The values in this table come from optB88-vdW calculations in CP2K 2026.2 and cover the band gap and ionisation energy of 13 films with (001) faces. A relaxation with PBEsol precedes these calculations and supplies the crystal structures.

```
crystal        crystal structure                     film  band gap (eV)  ionisation energy (eV)
TiGeO4(001)               P2_1/c                    4.9 Å            2.4                   7.343
TaAlTeO3(001)                  –  10 Å, Te at the surface            0.2                   4.588
Ba2ICl3(001)                   –    9 Å, I at the surface            4.3                   6.618
Bi2O3(001)               P-42_1c                    8.3 Å            1.9                   6.659
ScInO3(001)                 C2/m                    6.6 Å            2.7                   6.875
Al2Si2O7(001)               C2/c                   13.2 Å            4.9                   7.122
Li2CO3(001)                 C2/c                    8.4 Å            5.2                   6.490
NbGaO4(001)                 C2/m                   18.9 Å            3.3                   7.254
CsAgCl2(001)                   –  14 Å, Ag at the surface            2.1                   7.252
TaAlO4(001)                    –   10 Å, O at the surface            3.1                   7.067
CsRbCl2(001)                   –  14 Å, Rb at the surface            4.5                   6.157
BaCl2(001)                     –   9 Å, Cl at the surface            5.2                   7.101
CsCl(001)                      –  14 Å, Cs at the surface            4.6                   5.911
```

TiGeO4(001) has the highest ionisation energy in the table, at 7.343 eV, and TaAlTeO3(001) the lowest, at 4.588 eV. The band gap does not follow the ionisation energy in any clear way here. The ionisation energy hardly separates TaAlO4(001) (7.067 eV) from BaCl2(001) (7.101 eV), while the band gap does: 3.1 eV against 5.2 eV.